The following table gathers the Poisson's ratio, Debye temperature, entropy at 298 K and Grüneisen parameter of 13 crystals that contain molybdenum. All values come from calculations with PET-OMAD-S, carried out in UPET.

```
crystal              Poisson's ratio  elastic Debye temperature (K)  entropy at 298 K (J/(K·mol of atoms))  Grüneisen parameter at 300 K
HfMo2 (cubic Laves)           0.3815                         259.60                                  34.21                         1.247
Nb3Mo (Fm-3m)                 0.4003                         262.02                                  33.75                         1.551
AgMo3 (Cu3Au type)            0.3444                         368.57                                  33.25                         2.755
TaMo (P4/nmm)                 0.3558                         292.52                                  33.09                         1.566
WMo3 (P4/mmm)                 0.3344                         376.81                                  30.07                         1.727
Ni8WMo (P4/m)                 0.3215                         436.55                                  28.38                         1.956
VMo (CsCl type)               0.3903                         337.58                                  27.00                         1.630
Mo3Si (Pm-3n)                 0.2669                         527.17                                  24.49                         1.609
MoP (NiAs type)               0.2551                         560.61                                  24.02                         2.317
MoB (I4_1/amd)                0.2431                         683.60                                  17.71                         1.870
WMoC2 (P-3m1)                 0.2179                         683.34                                  17.11                         1.876
MoC (WC type)                 0.2309                         746.87                                  14.10                         1.506
V2MoB6 (R-3m)                 0.2116                         914.84                                  13.00                         1.093
```

In the table, Nb3Mo has the highest Poisson's ratio and V2MoB6 the lowest, with values of 0.4003 and 0.2116 respectively. The table suggests that the Debye temperature generally runs against the Poisson's ratio: crystals whose Poisson's ratio is higher mostly have a Debye temperature that is lower. Looking closely, Nb3Mo and HfMo2 do not fit the pattern. The Poisson's ratio is 0.4003 for Nb3Mo and 0.3815 for HfMo2, while the Debye temperature is 262.02 K for Nb3Mo and 259.60 K for HfMo2, so the Debye temperature of Nb3Mo is higher.